Table of effective hole mass and band gap for single layers

For 9 single layers, the effective hole mass and band gap were calculated with LDA using SIESTA. The results are given in the table below. Prior to these calculations, the structures were relaxed with PBEsol.

\begin{tabular}{lrr}
\hline
crystal & hole mass (mₑ) & band gap (eV) \\
\hline
HfSeS & 0.17 & 0.49 \\
GaTe & 0.32 & 1.54 \\
PtSnSe2S2 & 0.38 & 0.71 \\
SnSeS & 0.38 & 0.82 \\
HfSn3Se4S4 & 0.41 & 0.31 \\
ZrPtSn2Se4S4 & 0.43 & 0.55 \\
Sb2Se3 & 0.59 & 0.78 \\
Sb2Te3 & 0.77 & 0.77 \\
Sb2S3 & 2.11 & 1.06 \\
\hline
\end{tabular}

Of the crystals in the table, GaTe had the largest band gap (1.54 eV) and HfSn3Se4S4 the smallest band gap (0.31 eV). Within this table, the effective hole mass could not be predicted from the band gap. Averaged over the 6 crystals that contain selenium, the band gap was 0.61 eV, whereas the average over the rest was 1.12 eV.